Below, the formation energy, volume per atom and density are listed for 9 crystals of three elements. These values were obtained from calculations with PBE in VASP.

| crystal | formation energy (eV/atom) | volume per atom (Å³) | density (g/cm³) |
|---|---|---|---|
| LiNi3H4 (Pm-3m) | -0.155 | 6.37 | 6.091 |
| ScAl3O6 (Cm) | -3.039 | 9.93 | 3.711 |
| Mn2Ni9Pt (P4/mmm) | -0.093 | 11.69 | 9.859 |
| Sc3TaO7 (C222_1) | -3.271 | 11.98 | 5.390 |
| Zn6CuO7 (Imm2) | -1.263 | 12.33 | 5.463 |
| MgCo6Ge6 (P6/mmm) | -0.232 | 13.19 | 7.882 |
| Al3As2P (C222_1) | -0.532 | 22.60 | 3.206 |
| SrPd2Sb2 (I4/mmm) | -0.744 | 24.33 | 7.425 |
| GeBi2Te4 (R-3m) | -0.012 | 32.07 | 7.405 |

The largest volume per atom in the table is found for GeBi2Te4 (32.07 Å³), and the smallest for LiNi3H4 (6.37 Å³). No clear relation between the volume per atom and the formation energy can be seen in this table. With PBE, volumes are usually slightly overestimated compared with measurement, which makes the densities slightly too low.